I calculated the Fermi velocity, density of states near the Fermi level, mean nearest-neighbour distance and density of 14 crystals of space group P4mm with r2SCAN in VASP, and the results are in the table below.

| crystal | mean Fermi velocity (×10⁵ m/s) | DOS within 0.2 eV of the Fermi level (states/eV per atom) | mean nearest-neighbour distance (Å) | density (g/cm³) |
|---|---|---|---|---|
| LuTaZnPt | 4.02 | 0.63 | 2.81 | 14.1 |
| TiTaZnPt | 3.81 | 0.89 | 2.75 | 12.8 |
| NbW2Mo | 7.84 | 0.41 | 2.75 | 14.2 |
| GaInSbAs | 8.55 | 0.34 | 2.66 | 6.1 |
| CuRuMo2 | 2.68 | 0.94 | 2.63 | 10.4 |
| GaInSbP | 8.83 | 0.33 | 2.60 | 5.7 |
| NbAlCoRu | 3.05 | 0.67 | 2.60 | 8.4 |
| Ti2CuRu | 2.76 | 0.90 | 2.58 | 7.5 |
| MnFeNiPd | 3.96 | 0.61 | 2.55 | 8.7 |
| TiFeNiPt | 3.31 | 0.75 | 2.50 | 10.9 |
| AlCoCuRu | 3.25 | 0.74 | 2.49 | 8.5 |
| Al2NiCu | 6.78 | 0.30 | 2.46 | 5.8 |
| NiPdSi2 | 6.51 | 0.27 | 2.35 | 7.2 |
| NiPtSi2 | 5.79 | 0.23 | 2.34 | 9.8 |

Crystals with a higher Fermi velocity mostly have a lower density of states near the Fermi level. Compare GaInSbAs and NiPtSi2: the Fermi velocity is higher for GaInSbAs (8.55 ×10⁵ m/s, against 5.79 ×10⁵ m/s), but the density of states near the Fermi level is higher (0.34 states/eV per atom, against 0.23 states/eV per atom). For the 3 crystals that contain titanium, the average density of states near the Fermi level is 0.85 states/eV per atom. For all the others it is 0.50 states/eV per atom. CuRuMo2 has the highest density of states near the Fermi level in the table, 0.94 states/eV per atom, and NiPtSi2 the lowest, 0.23 states/eV per atom.